### Calculated net spin moment per atom and density of states near the Fermi level for films that contain iron

Below are net spin moment per atom and density of states near the Fermi level of 13 films that contain iron. All values come from r2SCAN+rVV10 calculations run in the unnamed code. Geometries come from an earlier relaxation with PBE.

| crystal | crystal structure | film | net moment per atom (μB) | DOS within 0.2 eV of the Fermi level (states/eV per atom) |
|---|---|---|---|---|
| HfFe2Ni2As2(001) | – | 8 Å, Fe at the surface | 0.896 | 0.70 |
| Ga2Fe3Pt3(111) | – | 8 Å, Pt at the surface | 1.117 | 0.49 |
| Ga2Fe3Ni3(111) | – | 8 Å, Ni at the surface | 1.198 | 0.49 |
| Fe2O3(0001) | R-3c | 4.4 Å | 1.724 | 0.80 |
| FeNi(101) | P4/mmm | 8.2 Å | 1.816 | 0.73 |
| FeCoNi(11-20) | P3m1 | 6.3 Å | 1.873 | 0.86 |
| GaFe3(111) | – | 8 Å, Fe at the surface | 1.931 | 0.68 |
| Fe3CoNiPd(010) | Amm2 | 7.4 Å | 2.007 | 0.83 |
| Fe2CoNi(010) | Cm | 5.0 Å | 2.177 | 0.80 |
| Fe3Co2Ni(11-20) | P-3m1 | 6.0 Å | 2.240 | 0.50 |
| Mn3Ga2Fe3(111) | – | 8 Å, Mn at the surface | 2.360 | 0.65 |
| MnFeNi(110) | I4mm | 6.9 Å | 2.450 | 0.67 |
| Fe4Ni(110) | I4/m | 13.5 Å | 2.481 | 0.76 |

The net spin moment per atom and the density of states near the Fermi level show no clear relation in this table. Fe4Ni(110) has the largest net spin moment per atom (2.481 μB), HfFe2Ni2As2(001) the smallest (0.896 μB).